Here are 7 crystals that contain thallium with their density and band gap. None of these numbers were measured. They come from PBEsol calculations run in VASP 6.6.1. Unlike the other values, the mean atomic mass is fixed by the formula alone.

\begin{tabular}{lrrr}
\hline
crystal & mean atomic mass (u) & density (g/cm³) & band gap (eV) \\
\hline
Tl2NiPbTe4 (I-42m) & 148 & 8.667 & 0.0 \\
TaTl3S4 (I-43m) & 115 & 6.991 & 2.4 \\
YTlSe2 (R-3m) & 113 & 6.742 & 0.9 \\
TlCuSe2 (I-42d) & 106 & 7.024 & 0.0 \\
InTlAu2S4 (P222\_1) & 105 & 7.244 & 0.0 \\
CsRbScTlCl6 (F-43m) & 68 & 3.482 & 3.2 \\
CaAlTlN2 (Cm) & 60 & 6.904 & 1.4 \\
\hline
\end{tabular}

Crystals with a higher density mostly have a smaller band gap. The rule is not strict, though. TaTl3S4 and YTlSe2 go against the trend. The density is 6.991 g/cm³ for TaTl3S4 and 6.742 g/cm³ for YTlSe2. But the band gap is 2.4 eV for TaTl3S4 and 0.9 eV for YTlSe2, so it is larger for TaTl3S4. Compare TlCuSe2 and CaAlTlN2. Their density barely differs: 7.024 g/cm³ against 6.904 g/cm³. Their band gap does: 0.0 eV against 1.4 eV.